**Point defects in crystals that contain arsenic, calculated maximum gap near the Fermi level, change in volume per atom, distance to the site's neighbours and substitution energy**

This page collects calculated maximum gap near the Fermi level, change in volume per atom, distance to the site's neighbours and substitution energy for 7 point defects in crystals that contain arsenic. The calculations used r2SCAN in the unnamed plane-wave code.

```
crystal     crystal structure                      defect  max. gap near the Fermi level (eV)  change in volume (%)  mean distance to neighbours (Å)  substitution energy (eV)
ZnGeAs2                 I-42d  Sn-doped, cell of 32 atoms                               0.540                   1.5                             2.60                     −0.01
Ga2InAs2P                P3m1  Mg-doped, cell of 24 atoms                               0.700                   1.1                             2.53                      0.02
OsAs2                    Pnnm  Sb-doped, cell of 24 atoms                               0.750                   1.7                             2.59                      0.68
GaAs                 wurtzite  Bi-doped, cell of 48 atoms                               0.792                   1.4                             2.65                      1.33
GaInAsP            I2_12_12_1  Si-doped, cell of 32 atoms                               0.893                  −0.2                             2.49                      1.75
Zn2Si2As3P                 C2  Ge-doped, cell of 32 atoms                               1.146                   1.0                             2.40                      1.66
Al2AsP                  P-4m2  Zn-doped, cell of 32 atoms                               1.772                  −0.1                             2.39                      1.67
```

- Where the change in volume per atom is larger, the substitution energy is usually lower.
- The tendency does not hold for Sb-doped OsAs2 compared with Sn-doped ZnGeAs2. Sb-doped OsAs2 has the larger change in volume per atom, 1.7 % against 1.5 %. Its substitution energy of 0.68 eV is still higher than the −0.01 eV of Sn-doped ZnGeAs2.
- Averaged over the 4 crystals that contain phosphorus, the change in volume per atom is 0.5 %. For the rest it is 1.5 %.

These are neutral defects. Atoms removed or added are exchanged with the pure elements.